A comparison of c-axis product of resistivity and mean free path, basal-plane Drude plasma energy and mean nearest-neighbour distance across crystals of space group P-3m1

Calculations with PBEsol in VASP provide the c-axis product of resistivity and mean free path, basal-plane Drude plasma energy and mean nearest-neighbour distance of 11 crystals of space group P-3m1, which are set out in the table below. The mean atomic mass listed in the table is not a result of the calculations but follows directly from the chemical formula.

| crystal | c-axis product of resistivity and mean free path (×10⁻¹⁶ Ω m²) | basal-plane Drude plasma energy (eV) | mean atomic mass (u) | mean nearest-neighbour distance (Å) |
|---|---|---|---|---|
| PdPt2 | 4.05 | 8.0 | 166 | 2.7479 |
| Ba2SrHg3 | 16.19 | 4.3 | 161 | 3.4599 |
| Hf2PC | 17.52 | 3.8 | 100 | 2.3895 |
| HfTa2C3 | 10.97 | 6.2 | 96 | 2.2372 |
| NiRu2 | 5.76 | 8.0 | 87 | 2.5903 |
| NiRu | 5.19 | 6.0 | 80 | 2.4898 |
| Li2CdAg3 | 10.32 | 7.1 | 75 | 2.6910 |
| Zr2HfC3 | 29.76 | 3.2 | 66 | 2.3203 |
| AlNi | 8.98 | 5.2 | 43 | 2.4014 |
| Al3FeNi2 | 11.60 | 4.6 | 42 | 2.4465 |
| Na2Li | 14.63 | 5.9 | 18 | 3.3374 |

On the whole, crystals with a larger c-axis product of resistivity and mean free path tend to have a lower basal-plane Drude plasma energy, although the tendency is not without exceptions. An exception can be seen in HfTa2C3 compared with AlNi, since HfTa2C3 has a larger c-axis product of resistivity and mean free path (10.97 ×10⁻¹⁶ Ω m² as opposed to 8.98 ×10⁻¹⁶ Ω m²) but a higher basal-plane Drude plasma energy (6.2 eV as opposed to 5.2 eV). Likewise, Li2CdAg3 has a larger c-axis product of resistivity and mean free path than NiRu, with 10.32 ×10⁻¹⁶ Ω m² as opposed to 5.19 ×10⁻¹⁶ Ω m², but its basal-plane Drude plasma energy is higher: 7.1 eV for Li2CdAg3 and 6.0 eV for NiRu. The 3 crystals that contain carbon have a mean basal-plane Drude plasma energy of 4.4 eV, while the remaining ones have a mean of 6.1 eV.